## Table of longitudinal speed of sound and density for a set of crystals that contain lead

Listed below are the longitudinal speed of sound and density of 13 crystals that contain lead. All values are calculated, with MACE-MPA-0 as the method and MACE as the program.

```
crystal             structure  longitudinal speed of sound (km/s)  density (g/cm³)
TiAl2PbO6              P4/mmm                                6.60             6.48
CaZr2PbO6                Cmmm                                6.39             6.16
SrNb2PbO6              P4/mmm                                5.97             6.97
SiGePb2O8                Cmm2                                5.83             7.69
BaSn2PbO6              P4/mmm                                5.55             7.86
TaPbO3       cubic perovskite                                4.98            10.55
Si3Pb                   P-4m2                                4.24             4.82
Ti4Pt4Sn3Pb             P-43m                                4.23            10.41
SnPb2S3                 P-3m1                                3.54             6.58
Pb8TeSe6S                P2/m                                3.03             7.79
SrPb3              Cu3Au type                                2.40             9.17
AlAgPbTe4                 I-4                                2.27             5.68
Cs2PbCl6                Fm-3m                                2.12             3.47
```

Of the crystals in the table, TaPbO3 has the highest density, at 10.55 g/cm³, and Cs2PbCl6 the lowest, at 3.47 g/cm³. A comparison of density and longitudinal speed of sound across the table reveals no clear trend. TiAl2PbO6 and SnPb2S3 show that a similar density need not imply a similar longitudinal speed of sound: their densities are 6.48 g/cm³ and 6.58 g/cm³, their longitudinal speeds of sound 6.60 km/s and 3.54 km/s.